Listed here are the density of states near the Fermi level, change in volume per atom and distance to the site's neighbours of 7 point defects in crystals that contain indium. Each value was computed with HSEsol in the unnamed code.

| crystal | crystal structure | defect | DOS within 0.4 eV of the Fermi level (states/eV per atom) | change in volume (%) | mean distance to neighbours (Å) |
|---|---|---|---|---|---|
| In | I4/mmm | 12.5% Gd | 0.414 | -1.73 | 3.2814 |
| In2Pt | antifluorite | Co-doped, cell of 24 atoms | 0.362 | -1.50 | 2.6338 |
| In2Ag | I4/mcm | Cu-doped, cell of 24 atoms | 0.320 | -1.42 | 2.8322 |
| ScInPdPt | F-43m | Ge-doped, cell of 32 atoms | 0.366 | -1.01 | 2.7129 |
| Ca2In8Ag | P4/mmm | Ge-doped, cell of 44 atoms | 0.358 | -0.52 | 3.2423 |
| InP | rock salt | Cl-doped, cell of 32 atoms | 0.297 | 1.13 | 2.8541 |
| In8As5N3 | I-4m2 | Te-doped, cell of 32 atoms | 0.074 | 1.75 | 2.7507 |

Of these crystals, Te-doped In8As5N3 has the largest change in volume per atom, at 1.75 %. In with 12.5% Gd has the smallest change in volume per atom, at -1.73 %. Where the density of states near the Fermi level is higher, the change in volume per atom is mostly smaller. Compare Ge-doped ScInPdPt and Co-doped In2Pt. The density of states near the Fermi level is higher for Ge-doped ScInPdPt (0.366 states/eV per atom) than for Co-doped In2Pt (0.362 states/eV per atom). The change in volume per atom is larger for Ge-doped ScInPdPt (-1.01 %) than for Co-doped In2Pt (-1.50 %).